### How single layers compare in work function and mean nearest-neighbour distance

What follows are the calculated work function and mean nearest-neighbour distance of 12 single layers. The method was rev-vdW-DF2, and the program was VASP.

```json
[
  {"crystal": "CoO2", "work function (eV)": 7.944, "mean nearest-neighbour distance (Å)": 1.868},
  {"crystal": "NbSnS4", "work function (eV)": 5.870, "mean nearest-neighbour distance (Å)": 2.502},
  {"crystal": "CdFeCl4", "work function (eV)": 5.722, "mean nearest-neighbour distance (Å)": 2.506},
  {"crystal": "NbWSe4", "work function (eV)": 5.563, "mean nearest-neighbour distance (Å)": 2.557},
  {"crystal": "HfTeS", "work function (eV)": 5.059, "mean nearest-neighbour distance (Å)": 2.644},
  {"crystal": "HfSnSe4", "work function (eV)": 6.021, "mean nearest-neighbour distance (Å)": 2.693},
  {"crystal": "WTe2", "work function (eV)": 4.633, "mean nearest-neighbour distance (Å)": 2.734},
  {"crystal": "HfVTe4", "work function (eV)": 5.056, "mean nearest-neighbour distance (Å)": 2.773},
  {"crystal": "AlSb", "work function (eV)": 4.409, "mean nearest-neighbour distance (Å)": 2.804},
  {"crystal": "HfTaTe4", "work function (eV)": 4.633, "mean nearest-neighbour distance (Å)": 2.826},
  {"crystal": "NiSb2Te4", "work function (eV)": 4.464, "mean nearest-neighbour distance (Å)": 2.854},
  {"crystal": "FeBiSbTe4", "work function (eV)": 4.603, "mean nearest-neighbour distance (Å)": 2.927}
]
```

As a rule, the work function is smaller where the mean nearest-neighbour distance is larger. Compare HfSnSe4 with CdFeCl4. The mean nearest-neighbour distance is 2.693 Å for HfSnSe4 and 2.506 Å for CdFeCl4. The work function is 6.021 eV for HfSnSe4 and 5.722 eV for CdFeCl4. So HfSnSe4 has the larger mean nearest-neighbour distance but the larger work function.